The table below collects the volume per atom and minimum direct gap of 10 crystals that contain tellurium, all of them calculated with r2SCAN in VASP.

```
crystal,volume per atom (Å³),minimum direct gap (eV)
MgTe2 (Pa-3),29.54,1.39
Na2Te (antifluorite),31.96,2.70
Sr2TeSe (R-3m),34.22,2.83
KHgTe (C2/m),35.98,0.75
HgPbTe2 (P3m1),41.24,0.70
LiGaTe2 (I-42d),30.01,2.18
GeTe (rock salt),26.62,0.19
Mg2HgTe2S (P3m1),30.52,1.07
Sn2PbTe2Se (P3m1),31.40,0.36
SrLi3GaTe4 (P-43m),31.51,1.19
```

Of the crystals listed, Sr2TeSe has the largest minimum direct gap, 2.83 eV, and GeTe the smallest, at 0.19 eV. In this table the volume per atom does not follow the minimum direct gap in any evident manner. The calculations leave open whether all of the crystals considered can be made, and a number of them exist only on paper.